Below are 11 films with (0001) faces. The density of states near the Fermi level and surface energy in the table come from PBEsol calculations run in GPAW.

```
crystal        crystal structure    film  DOS within 0.2 eV of the Fermi level (states/eV per atom)  surface energy (J/m²)
Sb(0001)                    R-3m   7.3 Å                                                      0.102                   0.28
Ga(0001)                    R-3m  12.3 Å                                                      0.463                   0.78
Na(0001)                     hcp   6.2 Å                                                      0.487                   0.21
Li3Ag(0001)             P6_3/mmc   4.6 Å                                                      0.502                   0.71
TaSi2(0001)               P6_422  13.1 Å                                                      0.639                   2.60
Mo2As2O(0001)               R-3m  18.9 Å                                                      0.833                   0.72
Pb(0001)                     hcp   8.7 Å                                                      0.872                   0.43
Ti(0001)                  P6/mmm  14.9 Å                                                      0.978                   2.09
W2Mo5(0001)                 R-3m   6.3 Å                                                      0.994                   3.51
Co(0001)                     hcp   6.0 Å                                                      1.167                   3.37
Sc(0001)                     hcp  12.7 Å                                                      2.503                   1.41
```

Of all entries, Sc(0001) has the highest density of states near the Fermi level (2.503 states/eV per atom), while the density of states near the Fermi level of Sb(0001) is lowest (0.102 states/eV per atom). There is a tendency for the density of states near the Fermi level to be higher where the surface energy is higher. Ga(0001) and Pb(0001) go against this: the surface energy of Ga(0001) is higher (0.78 J/m² against 0.43 J/m²), yet its density of states near the Fermi level is lower (0.463 states/eV per atom against 0.872 states/eV per atom). A further exception is TaSi2(0001) compared with Sc(0001). Its surface energy is higher (2.60 J/m² vs. 1.41 J/m²), while its density of states near the Fermi level is lower (0.639 states/eV per atom vs. 2.503 states/eV per atom).